## Mean nearest-neighbour distance and work function across films that contain palladium, computed values

Each of the 13 films that contain palladium in the table was calculated with PBE in GPAW, and the columns give the mean nearest-neighbour distance and work function that came out.

| crystal | crystal structure | film | mean nearest-neighbour distance (Å) | work function (eV) |
|---|---|---|---|---|
| SrZnPdSi2(100) | I-4m2 | 6.4 Å | 2.59 | 3.80 |
| Pd2SiGe(100) | Pmn2_1 | 6.9 Å | 2.44 | 4.46 |
| AuPd2(111) | – | 7 Å, Pd at the surface | 2.85 | 5.22 |
| PdPtGe2(100) | Pmn2_1 | 3.7 Å | 2.55 | 4.84 |
| Au2PdPt3(110) | – | 12 Å, Pd at the surface | 2.79 | 5.35 |
| Cu2Pd3(001) | – | 10 Å, Cu at the surface | 2.64 | 4.50 |
| K2PdAs2(100) | Cmcm | 9.9 Å | 2.81 | 2.89 |
| ScZnAlPd(110) | F-43m | 11.3 Å | 2.68 | 3.98 |
| CoPdSeO(11-20) | R3m | 7.9 Å | 2.03 | 4.96 |
| Ca2CdPd(010) | Amm2 | 4.2 Å | 2.84 | 2.87 |
| Ti2Pd(110) | I4/mmm | 11.0 Å | 2.70 | 4.06 |
| PdIrGe(100) | P4/nmm | 9.7 Å | 2.47 | 4.91 |
| Cu2PdPt(010) | C2/m | 4.1 Å | 2.58 | 4.76 |

We looked for a trend between the mean nearest-neighbour distance and the work function here and found none worth stating. AuPd2(111) and Ca2CdPd(010) have almost the same mean nearest-neighbour distance, 2.85 Å and 2.84 Å, but their work function differs clearly, 5.22 eV against 2.87 eV. Sorted from the largest work function to the smallest work function, the list starts with Au2PdPt3(110) at 5.35 eV and ends with Ca2CdPd(010) at 2.87 eV. For the 3 crystals that contain platinum, the work function averages 4.98 eV, compared with 4.17 eV for all the others.